Band gap and volume per atom for a set of crystals that contain antimony

For 17 crystals that contain antimony, the band gap and volume per atom were calculated with GPAW at the PBEsol+D3 level and are given in the table.

| crystal | band gap (eV) | volume per atom (Å³) |
|---|---|---|
| In2BiSb (P-4m2) | 0.000 | 35.1 |
| Ga4Sb3As (Amm2) | 0.000 | 26.7 |
| Sb2Te3 (R-3m) | 0.000 | 30.5 |
| AlB3Sb4 (Amm2) | 0.000 | 20.3 |
| AlSb (NiAs type) | 0.000 | 22.6 |
| AlGa3Sb4 (P3m1) | 0.192 | 28.3 |
| AlB2SbP2 (P3m1) | 0.195 | 16.4 |
| Li3Sb (P6_3/mmc) | 0.350 | 18.6 |
| GaAlSb2 (P-4m2) | 0.476 | 28.4 |
| Al3Sb2As (P3m1) | 0.487 | 26.6 |
| Al4Sb3As (Amm2) | 0.500 | 27.1 |
| Al3SbAs2 (P3m1) | 0.662 | 24.5 |
| CuSbBr4 (P2/m) | 0.776 | 26.5 |
| NaBeSb (P6_3/mmc) | 0.882 | 21.9 |
| CuSbCl4 (P2/m) | 0.896 | 22.5 |
| Zn3Al3SbAs2Se3 (Cm) | 0.981 | 23.0 |
| AlSb (zinc blende) | 1.117 | 28.7 |

Comparing the volume per atom with the band gap for these crystals gives no clear relation. Although Ga4Sb3As and CuSbBr4 are close in volume per atom, at 26.7 Å³ and 26.5 Å³, their band gap values of 0.000 eV and 0.776 eV are clearly different. The volume per atom is largest for In2BiSb (35.1 Å³) and smallest for AlB2SbP2 (16.4 Å³).